## Crystals of four elements: maximum zone-centre phonon frequency without LO shift and elastic constant C12

This table covers 9 crystals of four elements. It shows maximum zone-centre phonon frequency without LO shift and elastic constant C12. These were computed with PBEsol, using VASP.

```
crystal	max. phonon at Γ, no LO shift (cm⁻¹)	C12 (GPa)
MgCd2TeS2 (P3m1)	297.5	39.25
SrCa2SbN (P4/mmm)	315.1	33.00
Ga4Sb2AsP (I-42m)	322.4	43.87
AlHgSbSe (R3m)	342.1	34.18
Co2NiMo2Si4 (P3m1)	372.5	179.34
Al3PtRhIr (P4mm)	396.4	114.36
Be2GeSnAs4 (I-4)	557.6	49.83
HfNbW2N4 (P3m1)	645.1	233.50
ZnCdSi2O6 (R3)	767.5	138.91
```

Maximum zone-centre phonon frequency without LO shift and elastic constant C12 tend to go together. Where the maximum zone-centre phonon frequency without LO shift is higher, the elastic constant C12 is usually higher too. Be2GeSnAs4 and Co2NiMo2Si4 are one exception. The maximum zone-centre phonon frequency without LO shift of Be2GeSnAs4 is higher (557.6 cm⁻¹ against 372.5 cm⁻¹). But its elastic constant C12 is lower (49.83 GPa against 179.34 GPa). The highest maximum zone-centre phonon frequency without LO shift in the table belongs to ZnCdSi2O6. The lowest belongs to MgCd2TeS2.